The table lists volume per atom, band gap and formation energy for 15 crystals that contain scandium, calculated with PBEsol in the unnamed code. The mean atomic mass is not a calculated result but follows from the formula.

| crystal | structure | volume per atom (Å³) | band gap (eV) | formation energy (eV/atom) | mean atomic mass (u) |
|---|---|---|---|---|---|
| ScZn3C2 | P6/mmm | 11.91 | 0.000 | 0.657 | 44.2 |
| ScZnTl | P6_3/mmc | 19.69 | 0.000 | -0.270 | 104.9 |
| LiSc2Ru | Heusler | 16.82 | 0.000 | -0.328 | 49.5 |
| ScZnAu | Cmcm | 17.56 | 0.000 | -0.642 | 102.4 |
| YSc2In3N6 | Imm2 | 12.43 | 0.498 | -0.859 | 50.6 |
| ScSbS2 | C2/c | 22.96 | 0.000 | -1.214 | 57.7 |
| Sc3InN | Pm-3m | 17.22 | 0.000 | -1.234 | 52.7 |
| KScCuO3 | Imm2 | 12.10 | 0.000 | -1.817 | 32.6 |
| YScN2 | Pmmn | 12.75 | 0.000 | -1.901 | 40.5 |
| Y2Sc3N5 | Immm | 12.43 | 0.000 | -1.924 | 38.3 |
| Sc3TiN4 | Pm-3m | 10.58 | 0.000 | -2.027 | 29.8 |
| ScBiO3 | R3c | 13.48 | 3.083 | -2.429 | 60.4 |
| KScNb2O6 | Amm2 | 12.81 | 0.000 | -2.622 | 36.6 |
| SrSc2NbO6 | R32 | 12.51 | 0.000 | -2.956 | 36.6 |
| ScHfTaO6 | P4_2nm | 11.99 | 3.466 | -3.330 | 55.6 |

Broadly, a crystal with a larger volume per atom also has a higher mean atomic mass. Compared with ScHfTaO6, KScNb2O6 has a larger volume per atom (12.81 Å³, 11.99 Å³) and still a lower mean atomic mass (36.6 u, 55.6 u).

Although ScZnAu and Sc3InN nearly match in volume per atom (17.56 Å³ against 17.22 Å³), their mean atomic masses are clearly apart, 102.4 u against 52.7 u. With 22.96 Å³, ScSbS2 tops the table in volume per atom. At the bottom is Sc3TiN4, with 10.58 Å³.